Density, effective electron mass and electronic permittivity of crystals that contain oxygen

This table summarises the density, effective electron mass and electronic permittivity of 10 crystals that contain oxygen. The values are not measured but were calculated with PBEsol in VASP 6.6.1.

\begin{tabular}{lrrrr}
\hline
crystal & structure & density (g/cm³) & electron mass (mₑ) & electronic relative permittivity \\
\hline
SnO2 & P6\_3/mmc & 2.9 & 0.244 & 2.71 \\
MgO & P4\_2/mnm & 2.7 & 0.351 & 2.95 \\
Al2O3 & R3m & 3.7 & 0.357 & 3.29 \\
BNO4 & I-4 & 3.0 & 2.036 & 3.31 \\
Cd2As2O7 & C2/m & 5.3 & 0.268 & 3.87 \\
ZrWMoO8 & Cm & 4.5 & 0.838 & 4.09 \\
Lu2TaNbSi4O16 & P-4m2 & 6.4 & 1.844 & 4.31 \\
HfGe2SnO8 & Cmmm & 7.3 & 0.279 & 4.61 \\
AgBO2 & I-42d & 6.8 & 0.480 & 4.83 \\
Ti3GeO8 & P2 & 4.8 & 1.556 & 6.81 \\
\hline
\end{tabular}

Ti3GeO8 stands at the upper end of the range, with an electronic permittivity of 6.81, and SnO2 at the lower end, with 2.71. In general, the electronic permittivity increases with the density, although the correspondence is not strict. One departure concerns Lu2TaNbSi4O16 and Ti3GeO8. With a density of 6.4 g/cm³, Lu2TaNbSi4O16 exceeds Ti3GeO8 (4.8 g/cm³), while its electronic permittivity, at 4.31, is lower than that of Ti3GeO8, at 6.81.